# Density and maximum atomic spin moment of crystals of space group Cm

For 6 crystals of space group Cm, the density and maximum atomic spin moment were calculated with PBE using Quantum ESPRESSO and are given below.

| crystal | density (g/cm³) | max. spin moment of an atom (μB) |
|---|---|---|
| MnH4BrClO2 | 2.5 | 4.11 |
| MnSiCO | 4.1 | 3.62 |
| MgZn2Cd2CoO6 | 5.4 | 2.46 |
| MnFeSb2O6 | 5.5 | 3.56 |
| Ti2Nb3CrN6 | 7.0 | 1.99 |
| FeCo2NiB2 | 8.0 | 2.12 |

As a rule, crystals whose maximum atomic spin moment is larger have a lower density. One departure is seen for MnFeSb2O6, whose maximum atomic spin moment of 3.56 μB is larger than the 2.46 μB of MgZn2Cd2CoO6, while its density of 5.5 g/cm³ is higher than the 5.4 g/cm³ of MgZn2Cd2CoO6. Averaged over the 3 crystals that contain manganese, the density is 4.0 g/cm³, compared with 6.8 g/cm³ for the rest of the table. With 8.0 g/cm³, the density of FeCo2NiB2 is the highest in the table. That of MnH4BrClO2, 2.5 g/cm³, is the lowest.